The table below gives the minimum optical phonon frequency, elastic constant C33, lattice parameter a and elastic constant C44 of 9 crystals of space group P4/mmm that contain bismuth, calculated with PET-OMat-S in UPET 0.3.1.

```
crystal,min. optical phonon at Γ (cm⁻¹),C33 (GPa),a (Å),C44 (GPa)
YPbBi2,46.0,66.37,5.258,18
NaLaBiI,32.5,60.07,4.682,9
Ba2VBiO6,-280.0,223.86,4.282,57
MgCuBiBr,-62.9,117.04,4.246,11
K3Bi2SbO9,61.1,208.07,4.213,55
K3TaBi2O9,-214.3,240.52,4.190,60
K2NbBiO6,-279.6,255.09,4.164,66
HgPbBi2,34.0,65.77,4.092,6
MgPbBi2,20.6,63.10,4.034,9
```

In most cases, a crystal whose elastic constant C33 is higher also has a higher elastic constant C44. For HgPbBi2 and NaLaBiI, the relation is reversed. The elastic constant C33 of HgPbBi2 is higher (65.77 GPa against 60.07 GPa), but its elastic constant C44 is lower (6 GPa against 9 GPa). Of all entries, NaLaBiI shows the lowest elastic constant C33, 60.07 GPa, while K2NbBiO6 shows the highest, 255.09 GPa. When reading the phonon frequencies in this table, treat a negative value as an imaginary frequency. It indicates that this form of the structure is not stable. Calculations of this kind do not show whether all of these crystals can be made, and some of them exist only on paper.